The table lists the mean nearest-neighbour distance and density of 12 crystals of space group Pm that contain selenium. The values were calculated with LDA in SIESTA 5.4.2. The column for mean atomic mass is taken from the formula of each crystal. It is not a calculated result.

```
crystal         mean nearest-neighbour distance (Å)  density (g/cm³)  mean atomic mass (u)
Ga2In6Te3Se5                                  2.628              5.7                   100
MoSeS                                         2.433              6.2                    69
ZrTiTe2Se2                                    2.638              6.2                    92
Nb2Bi2TeSe7                                   2.627              6.8                   107
Ge2Sb4Te7Se                                   2.952              6.5                   115
Ga8Te3Se3S2                                   2.439              5.2                    78
ReMo3Se3S5                                    2.416              6.8                    73
AlGa2In5Te3Se5                                2.601              5.4                    95
Sb4Te2Se3S                                    2.894              6.1                   101
TaSn3Te3Se5                                   2.716              6.8                   110
Ti2W2Se7S                                     2.496              7.4                    87
NbW3Se4S4                                     2.443              8.1                    91
```

Crystals with a larger mean nearest-neighbour distance mostly have a higher mean atomic mass as well. ZrTiTe2Se2 goes against this tendency when set beside Nb2Bi2TeSe7. Its mean nearest-neighbour distance is larger (2.638 Å against 2.627 Å). Its mean atomic mass is lower (92 u against 107 u).

With LDA, volumes are usually a little too small. As a result, densities are a little too high.